### Films with (110) faces and their electron affinity and minimum direct gap

The table below lists electron affinity and minimum direct gap for 9 films with (110) faces, all calculated with revTPSS in VASP 6.6.1. All structures were first relaxed with r2SCAN.

| crystal | crystal structure | film | electron affinity (eV) | minimum direct gap (eV) |
|---|---|---|---|---|
| CdHgS2(110) | Pmn2_1 | 14.6 Å | 4.704 | 1.03 |
| TaRhO4(110) | I4_1md | 7.1 Å | 5.955 | 0.62 |
| Li2SiO3(110) | Cmc2_1 | 9.3 Å | 1.194 | 4.58 |
| TiSnS4(110) | Imma | 7.5 Å | 5.466 | 0.74 |
| LiCl(110) | rock salt | 14.3 Å | 1.264 | 5.53 |
| NaNO2(110) | Imm2 | 15.2 Å | 3.053 | 2.73 |
| InSb(110) | zinc blende | 13.9 Å | 3.932 | 0.61 |
| InAs(110) | zinc blende | 8.6 Å | 3.952 | 0.97 |
| Ag4WO4(110) | I4/mmm | 9.9 Å | 3.685 | 1.06 |

TaRhO4(110) shows the largest electron affinity in the table (5.955 eV), while Li2SiO3(110) shows the smallest (1.194 eV). Crystals with a larger electron affinity tend to have a smaller minimum direct gap. Against the trend, CdHgS2(110) combines a larger electron affinity than InSb(110) (4.704 eV versus 3.932 eV) with a larger minimum direct gap (1.03 eV versus 0.61 eV).